Listed below are 8 crystals of space group I-4 together with their mean nearest-neighbour distance and lattice thermal conductivity at 300 K, as calculated in UPET at the PET-OMAD-S level. The mean atomic mass is simply read off from the formula of each crystal, not obtained from the calculations.

| crystal | mean atomic mass (u) | mean nearest-neighbour distance (Å) | lattice thermal conductivity at 300 K (W/(m K)) |
|---|---|---|---|
| BNO4 | 14.80 | 1.3921 | 75.8 |
| LiSiBO4 | 15.69 | 1.5740 | 21.1 |
| BPO4 | 17.63 | 1.4781 | 46.1 |
| LiGeBO4 | 22.05 | 1.5898 | 17.0 |
| BAsO4 | 24.95 | 1.5149 | 44.2 |
| ZnCu2GeS4 | 49.17 | 2.2665 | 9.6 |
| Cu2ZnSnS4 | 54.93 | 2.2999 | 10.0 |
| ZnCu2PbS4 | 65.99 | 2.3114 | 5.7 |

The lattice thermal conductivity at 300 K and the mean nearest-neighbour distance tend to move in opposite directions: a higher lattice thermal conductivity at 300 K mostly goes with a smaller mean nearest-neighbour distance. The trend does not hold for Cu2ZnSnS4 and ZnCu2GeS4. Although the lattice thermal conductivity at 300 K of Cu2ZnSnS4 is higher (10.0 W/(m K) against 9.6 W/(m K)), its mean nearest-neighbour distance of 2.2999 Å is larger than the 2.2665 Å of ZnCu2GeS4. The lattice thermal conductivity at 300 K ranges from 5.7 W/(m K) for ZnCu2PbS4 up to 75.8 W/(m K) for BNO4. The mean lattice thermal conductivity at 300 K is 8.4 W/(m K) among the 3 crystals that contain copper and 40.8 W/(m K) among those that do not.